The table below lists the calculated c-axis Drude plasma energy, mean nearest-neighbour distance and c-axis product of resistivity and mean free path of 10 crystals of three elements. All values were obtained with r2SCAN in the unnamed plane-wave code.

| crystal | structure | c-axis Drude plasma energy (eV) | mean nearest-neighbour distance (Å) | c-axis product of resistivity and mean free path (×10⁻¹⁶ Ω m²) |
|---|---|---|---|---|
| SrAlSi | P-6m2 | 3.25 | 2.7790 | 28.51 |
| Nb2RuMo | P4/mmm | 4.37 | 2.7575 | 15.54 |
| Ti2AlMo | P4/mmm | 3.48 | 2.7297 | 17.04 |
| Sc2AsSe | R-3m | 4.11 | 2.7116 | 18.28 |
| TaWGe | P3m1 | 5.06 | 2.6460 | 11.42 |
| WSiGe | P4/nmm | 2.89 | 2.5900 | 41.40 |
| TiAl2Co | P4/mmm | 4.70 | 2.5391 | 10.61 |
| ZrNi2Si2 | I4/mmm | 6.51 | 2.3808 | 7.13 |
| HfTaC2 | R-3m | 6.59 | 2.2575 | 9.88 |
| Ti2CN | R-3m | 6.08 | 2.1363 | 9.18 |

Of all the entries, HfTaC2 reaches the highest c-axis Drude plasma energy, 6.59 eV, whereas WSiGe shows the lowest, 2.89 eV. Crystals with a higher c-axis Drude plasma energy tend to have a smaller c-axis product of resistivity and mean free path.

The trend does not hold for Sc2AsSe and Ti2AlMo. Although the c-axis Drude plasma energy of Sc2AsSe, 4.11 eV, is higher than that of Ti2AlMo, 3.48 eV, its c-axis product of resistivity and mean free path is larger, at 18.28 ×10⁻¹⁶ Ω m² against 17.04 ×10⁻¹⁶ Ω m². For the 3 crystals that contain aluminium, the mean c-axis Drude plasma energy comes to 3.81 eV, against 5.09 eV for all others.